## Table of band gap, surface energy and density of states near the Fermi level for films that contain aluminium

Calculations with PBE in Quantum ESPRESSO gave band gap, surface energy and density of states near the Fermi level for 9 films that contain aluminium, as tabulated below.

```
crystal	crystal structure	film	band gap (eV)	surface energy (J/m²)	DOS within 0.2 eV of the Fermi level (states/eV per atom)
AlCu(11-20)	R-3m	7.0 Å	0.00	1.07	0.33
Al3Ir(11-20)	P6_3/mmc	4.3 Å	0.00	1.34	0.34
TaNbAl6(010)	C2/m	9.6 Å	0.00	1.99	0.45
AlPd2(010)	Pnma	6.2 Å	0.00	1.56	0.46
Al2Cu(10-10)	CdI2 type	5.0 Å	0.00	1.01	0.47
NbAl2Ru3(10-10)	P-3m1	11.3 Å	0.00	2.50	0.60
TaAl(11-20)	R-3m	5.8 Å	0.00	1.83	0.81
Ba3Al2Si2(010)	Immm	5.1 Å	0.00	0.59	1.00
Ti3Al2Ga(001)	P2/m	6.9 Å	0.00	1.72	1.29
```

Across these crystals, density of states near the Fermi level and surface energy vary without a clear connection. The highest surface energy in the table belongs to NbAl2Ru3(10-10) at 2.50 J/m², the lowest to Ba3Al2Si2(010) at 0.59 J/m².